**The formation energy and maximum atomic spin moment of crystals of space group P3m1**

For 11 crystals of space group P3m1, the formation energy and maximum atomic spin moment were calculated with PBE in VASP 6.6.1, and the results are collected in the following table. It should be borne in mind that the mean atomic mass is determined by the chemical formula alone and was not calculated.

| crystal | mean atomic mass (u) | formation energy (eV/atom) | max. spin moment of an atom (μB) |
|---|---|---|---|
| HfTiCrN3 | 53.40 | −1.288 | 2.2 |
| CoRh | 80.92 | 0.068 | 1.7 |
| Ta3Cr3C4 | 74.69 | −0.235 | 1.6 |
| FeCo6Ni5 | 58.58 | −0.006 | 2.5 |
| MgCu5O6 | 36.50 | −0.791 | 0.4 |
| CoCuAgIr | 105.64 | 0.181 | 1.8 |
| VPbAsN | 86.77 | −0.157 | 1.1 |
| MgZn4CoO6 | 36.73 | −1.506 | 2.5 |
| Ta3Cr8Al | 82.15 | −0.101 | 0.0 |
| VSnPbC | 97.22 | 0.748 | 1.5 |
| CrTlNi4 | 81.86 | 0.196 | 3.2 |

The formation energy tends to be higher where the mean atomic mass is higher. Comparison of VPbAsN with CoRh shows a departure from this pattern. The mean atomic mass of VPbAsN is higher (86.77 u compared with 80.92 u), whereas its formation energy is lower (−0.157 eV/atom compared with 0.068 eV/atom). Of all entries, the formation energy of VSnPbC is the highest, with 0.748 eV/atom. The formation energy of MgZn4CoO6 is the lowest, with −1.506 eV/atom.